The table lists the surface energy and mean nearest-neighbour distance of 14 films that contain silicon. I calculated all values with PET-OMat-S in UPET 0.3.1.

| crystal | crystal structure | film | surface energy (J/m²) | mean nearest-neighbour distance (Å) |
|---|---|---|---|---|
| Y2Si2O7(110) | C2/m | 10.7 Å | 0.92 | 1.7487 |
| Zr3RuW2Si3(010) | Amm2 | 6.1 Å | 2.47 | 2.5795 |
| TiNbSi2(010) | Immm | 4.5 Å | 1.08 | 2.5977 |
| HfSi(001) | Pnma | 10.3 Å | 2.21 | 2.5688 |
| TiPdSi2(010) | Pmc2_1 | 9.5 Å | 1.28 | 2.4523 |
| CoNi2Si6(100) | I4/mmm | 5.7 Å | 1.45 | 2.3161 |
| BaSi2(001) | P4_332 | 15.0 Å | 0.51 | 2.7207 |
| Si4GeC(010) | Imm2 | 3.6 Å | 0.92 | 2.0741 |
| HfSi2(001) | Cmcm | 9.1 Å | 1.52 | 2.5403 |
| NdNi2Si2(100) | I4/mmm | 4.0 Å | 1.49 | 2.3791 |
| Sr2ZnPdSi6(010) | Cm | 6.6 Å | 0.62 | 2.6062 |
| HfTaSi2(11-20) | R-3m | 5.5 Å | 1.80 | 2.5429 |
| TiTaSiGe(010) | Cm | 7.1 Å | 1.63 | 2.5246 |
| NiPtSiGe(100) | Pmn2_1 | 7.1 Å | 1.33 | 2.3534 |

Of the crystals in the table, BaSi2(001) has the largest mean nearest-neighbour distance, at 2.7207 Å, and Y2Si2O7(110) has the smallest mean nearest-neighbour distance, at 1.7487 Å. The surface energy does not follow the mean nearest-neighbour distance in any clear way here. Zr3RuW2Si3(010) and TiNbSi2(010) have nearly the same mean nearest-neighbour distance (2.5795 Å and 2.5977 Å) but clearly different values of the surface energy (2.47 J/m² and 1.08 J/m²).